These are calculated values, not measured ones: distance to the site's neighbours and density of states near the Fermi level for 8 point defects in crystals that contain copper, computed with PBEsol using the unnamed code.

| crystal | crystal structure | defect | mean distance to neighbours (Å) | DOS within 0.4 eV of the Fermi level (states/eV per atom) |
|---|---|---|---|---|
| CuAg2Sn | Pmm2 | 25% Au | 2.922 | 0.258 |
| Cu3Ge | P6_3/mmc | Ni-doped, cell of 24 atoms | 2.565 | 0.316 |
| Cu3AuSn4 | P-3m1 | 6.25% Ge | 2.660 | 0.311 |
| Al3Cu4 | R-3m | 16.7% Ge | 2.747 | 0.322 |
| BaCu6As2 | P4/mmm | 25% Ge | 2.439 | 0.343 |
| CaCuAs | P6_3/mmc | Te-doped, cell of 24 atoms | 2.532 | 0.342 |
| BaCu3O4 | Cmmm | Fe-doped, cell of 32 atoms | 1.833 | 0.325 |
| AlCuPt2 | P4/mmm | 25% Si | 2.677 | 0.221 |

The distance to the site's neighbours and the density of states near the Fermi level tend to move in opposite directions in this table. Compare Al3Cu4 with 16.7% Ge with Cu3AuSn4 with 6.25% Ge: at 2.747 Å against 2.660 Å, the distance to the site's neighbours of Al3Cu4 with 16.7% Ge is larger, while its density of states near the Fermi level of 0.322 states/eV per atom is higher than the 0.311 states/eV per atom of Cu3AuSn4 with 6.25% Ge. AlCuPt2 with 25% Si sits at the low end with a density of states near the Fermi level of 0.221 states/eV per atom, and BaCu6As2 with 25% Ge at the high end with 0.343 states/eV per atom.